# Computed distance to the site's neighbours, maximum gap near the Fermi level and change in volume per atom for a set of point defects in crystals that contain hafnium

The table below collects the distance to the site's neighbours, maximum gap near the Fermi level and change in volume per atom of 9 point defects in crystals that contain hafnium, all of which were calculated with PBE in CP2K.

```json
[
  {"crystal": "HfSn3O8", "crystal structure": "C2/m", "defect": "12.5% N", "mean distance to neighbours (Å)": 2.1387, "max. gap near the Fermi level (eV)": 1.1, "change in volume (%)": 1.82},
  {"crystal": "Ba3Hf2SnO9", "crystal structure": "P4/mmm", "defect": "11.1% N", "mean distance to neighbours (Å)": 2.1539, "max. gap near the Fermi level (eV)": 1.4, "change in volume (%)": 1.29},
  {"crystal": "Ba2HfTiO6", "crystal structure": "P4/mmm", "defect": "V-doped, cell of 40 atoms", "mean distance to neighbours (Å)": 2.0103, "max. gap near the Fermi level (eV)": 1.3, "change in volume (%)": -0.42},
  {"crystal": "Li2HfMoO6", "crystal structure": "R3", "defect": "W-doped, cell of 40 atoms", "mean distance to neighbours (Å)": 1.9310, "max. gap near the Fermi level (eV)": 2.4, "change in volume (%)": -0.15},
  {"crystal": "ZrHfO4", "crystal structure": "P-4m2", "defect": "6.25% F", "mean distance to neighbours (Å)": 2.1921, "max. gap near the Fermi level (eV)": 3.4, "change in volume (%)": 0.86},
  {"crystal": "HfGeO4", "crystal structure": "Cmmm", "defect": "6.25% F, −0.8% biaxial strain in the (010) plane", "mean distance to neighbours (Å)": 2.0849, "max. gap near the Fermi level (eV)": 1.9, "change in volume (%)": -0.03},
  {"crystal": "HfTi2O6", "crystal structure": "C2", "defect": "Zr-doped, cell of 36 atoms", "mean distance to neighbours (Å)": 1.9703, "max. gap near the Fermi level (eV)": 3.7, "change in volume (%)": 0.66},
  {"crystal": "HfTiO4", "crystal structure": "F-43m", "defect": "Ag-doped, cell of 24 atoms", "mean distance to neighbours (Å)": 2.0192, "max. gap near the Fermi level (eV)": 3.6, "change in volume (%)": 1.60},
  {"crystal": "HfPtSi", "crystal structure": "half-Heusler", "defect": "25% Co", "mean distance to neighbours (Å)": 2.5151, "max. gap near the Fermi level (eV)": 1.1, "change in volume (%)": -3.52}
]
```

For the crystals considered here, knowing the maximum gap near the Fermi level says little about the change in volume per atom, as no consistent relation between them can be seen.